Calculated ionisation energy, electron affinity and band gap: films that contain indium

The following 9 films that contain indium are listed with their ionisation energy, electron affinity and band gap, as calculated in VASP with PBEsol. The calculations use structures relaxed earlier with PBE.

| crystal | crystal structure | film | ionisation energy (eV) | electron affinity (eV) | band gap (eV) |
|---|---|---|---|---|---|
| In3SbP2(100) | I-4m2 | 4.4 Å | 4.774 | 3.8 | 1.0 |
| AlInSbAs(11-20) | R3m | 8.7 Å | 4.953 | 4.1 | 0.9 |
| AlGaInAs3(010) | Imm2 | 10.4 Å | 4.992 | 4.3 | 0.7 |
| InP(10-10) | wurtzite | 14.5 Å | 5.156 | 4.3 | 0.8 |
| InAlN2(11-20) | P3m1 | 10.0 Å | 5.335 | 4.4 | 1.0 |
| AlInAsP(11-20) | R3m | 8.2 Å | 5.337 | 4.0 | 1.3 |
| AlIn3P4(010) | Cm | 10.3 Å | 5.340 | 4.3 | 1.1 |
| Al2In3P5(11-20) | R3m | 4.1 Å | 5.703 | 3.7 | 2.0 |
| AlInS3(11-20) | R3c | 12.7 Å | 6.388 | 5.0 | 1.4 |

Crystals with a larger band gap mostly have a higher ionisation energy as well. In3SbP2(100) and InP(10-10) depart from this. The band gap of In3SbP2(100) is larger (1.0 eV against 0.8 eV), but its ionisation energy is lower (4.774 eV against 5.156 eV). Band gap: maximum 2.0 eV (Al2In3P5(11-20)), minimum 0.7 eV (AlGaInAs3(010)).